## Films that contain aluminium: work function, surface energy and density of states near the Fermi level

Listed here are 9 films that contain aluminium with their work function, surface energy and density of states near the Fermi level. All values were calculated with LDA in CP2K.

| crystal | crystal structure | film | work function (eV) | surface energy (J/m²) | DOS within 0.2 eV of the Fermi level (states/eV per atom) |
|---|---|---|---|---|---|
| AlBSb2(11-20) | R3m | 6.1 Å | 4.2 | 0.570 | 0.217 |
| Al6Ga(100) | C2/m | 9.4 Å | 4.1 | 1.030 | 0.385 |
| Al2CuAg(110) | P4mm | 6.0 Å | 4.6 | 1.278 | 0.386 |
| TiAl2(001) | I4_1/amd | 17.9 Å | 4.4 | 1.856 | 0.413 |
| YAl(110) | CsCl type | 12.6 Å | 3.8 | 1.386 | 0.513 |
| Al2CoCu(110) | P4/mmm | 8.0 Å | 4.9 | 1.875 | 0.535 |
| TiAl4(110) | C2/m | 9.0 Å | 4.2 | 1.502 | 0.636 |
| TiAl2Cu(100) | Pmn2_1 | 6.2 Å | 4.6 | 1.848 | 0.640 |
| AlCo(110) | CsCl type | 8.0 Å | 5.0 | 2.569 | 0.690 |

- There is a tendency for the work function to be larger where the surface energy is higher.
- This does not hold for YAl(110) and AlBSb2(11-20). The surface energy of YAl(110) is higher (1.386 J/m² against 0.570 J/m²), while its work function is smaller (3.8 eV against 4.2 eV).
- A further exception is found for TiAl4(110) and Al2CuAg(110): TiAl4(110) has the higher surface energy (1.502 J/m² against 1.278 J/m²), yet its work function is smaller, at 4.2 eV compared with 4.6 eV for Al2CuAg(110).
- At 5.0 eV, the work function of AlCo(110) is the largest in the table, while YAl(110) has the smallest, 3.8 eV.